## Crystals of space group P3m1: elastic constant C13, volume per atom, longitudinal speed of sound and elastic constant C44

Below are the elastic constant C13, volume per atom, longitudinal speed of sound and elastic constant C44 of 9 crystals of space group P3m1. All values were calculated with LDA using CP2K.

| crystal | C13 (GPa) | volume per atom (Å³) | longitudinal speed of sound (km/s) | C44 (GPa) |
|---|---|---|---|---|
| Al2AsP | 39.81 | 21.1 | 6.683 | 36.0 |
| Si3Sn | 31.34 | 22.6 | 6.177 | 39.9 |
| AlIn2P3 | 42.83 | 23.2 | 5.510 | 33.2 |
| GaInP2 | 39.48 | 22.3 | 5.378 | 34.3 |
| SiGePbC | 27.94 | 18.6 | 4.907 | 43.4 |
| Al3BiSbAs | 29.16 | 27.1 | 4.469 | 28.5 |
| In3SbP2 | 34.97 | 27.7 | 4.265 | 24.4 |
| Ca2BiCl | 22.31 | 32.8 | 3.317 | 5.9 |
| AlIn2Bi3 | 25.22 | 34.6 | 3.096 | 17.5 |

At the top end of the volume per atom column is AlIn2Bi3 (34.6 Å³), and at the bottom end is SiGePbC (18.6 Å³). Where the volume per atom is larger, the elastic constant C44 is usually lower. A case that breaks the pattern is Si3Sn next to Al2AsP. Its volume per atom is larger, 22.6 Å³ compared with 21.1 Å³, and still its elastic constant C44 is higher, 39.9 GPa compared with 36.0 GPa. For the 3 crystals that contain bismuth, the volume per atom comes to 31.5 Å³ on average, against 22.6 Å³ for the remaining ones.